For each of 14 crystals that contain aluminium, the table gives the minimum optical phonon frequency and elastic constant C33 as calculated with PET-OMat-S in UPET 0.3.1.

| crystal | structure | min. optical phonon at Γ (cm⁻¹) | C33 (GPa) |
|---|---|---|---|
| TiMnAl2O6 | R3 | 150.1 | 309.43 |
| Al6AsP2N3 | P31m | 137.9 | 243.04 |
| TiTaAlW | P4mm | 134.9 | 233.72 |
| NbAl2Ru | I-4m2 | 125.1 | 214.36 |
| TiAlRh2 | P4/mmm | 125.1 | 263.70 |
| Ti3Al2Mo | P-3m1 | 112.7 | 235.75 |
| Mn6AlAgC2 | P4/mmm | 111.4 | 254.22 |
| Al10CoMo | R-3 | 108.1 | 230.24 |
| AlGaIrRu | P4mm | 103.8 | 351.03 |
| Al4NiCu3 | R3 | 99.7 | 158.68 |
| AlGeP | P3m1 | 71.1 | 152.03 |
| Zn5AlAgSn | R3m | 37.9 | 80.19 |
| Al2PCl | R-3m | −87.2 | 78.41 |
| AlInSe3 | P6_3/mmc | −91.8 | 109.26 |

Where the elastic constant C33 is higher, the minimum optical phonon frequency is mostly higher too. AlGaIrRu and TiTaAlW run against this: AlGaIrRu has the higher elastic constant C33 (351.03 GPa against 233.72 GPa), yet its minimum optical phonon frequency is lower, 103.8 cm⁻¹ against 134.9 cm⁻¹. Values of minimum optical phonon frequency range from −91.8 cm⁻¹ for AlInSe3 to 150.1 cm⁻¹ for TiMnAl2O6. In the table of phonon frequencies, a negative value stands for an imaginary frequency. Any such value means the structure is unstable as given. Such calculations cannot confirm that all of these crystals can be made. Some have so far existed only on paper.